# Table of band gap and Young's modulus for crystals of three elements

I have now computed band gap and Young's modulus for 19 crystals of three elements with SG4, running VASP 6.6.1, and the results are collected in the following table.

```
crystal           structure  band gap (eV)  Young's modulus (GPa)
Ga2In5Sb7               R3m           0.00                  53.53
Al2RhRu              P4/mmm           0.00                 309.31
SnPb3Te4              Pm-3m           0.00                  70.17
Sc2AlGa              P4/mmm           0.00                 101.41
Hg3PbTe4              P-43m           0.00                  12.57
Ba2Cu2O3               C2/m           1.75                  46.94
Sc2ZnGa              P4/mmm           0.00                 123.00
Al2CoRu              P4/mmm           0.00                 300.10
Ga3InSb4              P-43m           0.00                  63.67
CaGeO3     cubic perovskite           0.87                 308.11
Ga2TeS2              I4_1md           2.01                  47.49
MgBe7C4               P-43m           0.77                 349.65
MgGeN2                I-42d           2.58                 200.07
HfCdN2             I4_1/amd           0.64                 242.29
BaGeO3     cubic perovskite           0.00                 283.38
AlAgTe2               P-4m2           0.61                  41.41
AlCuTe2              Pmn2_1           0.21                  58.61
Hg2SeS                P-4m2           0.00                  38.56
Ga2TeSe2             I4_1md           1.59                  39.00
```

Among these results, Hg3PbTe4 has the lowest Young's modulus (12.57 GPa) and MgBe7C4 the highest Young's modulus (349.65 GPa). The values of band gap do not follow the Young's modulus in any obvious way. Although Hg2SeS (38.56 GPa) and Ga2TeSe2 (39.00 GPa) are nearly equal in Young's modulus, they differ clearly in band gap, with 0.00 eV and 1.59 eV respectively.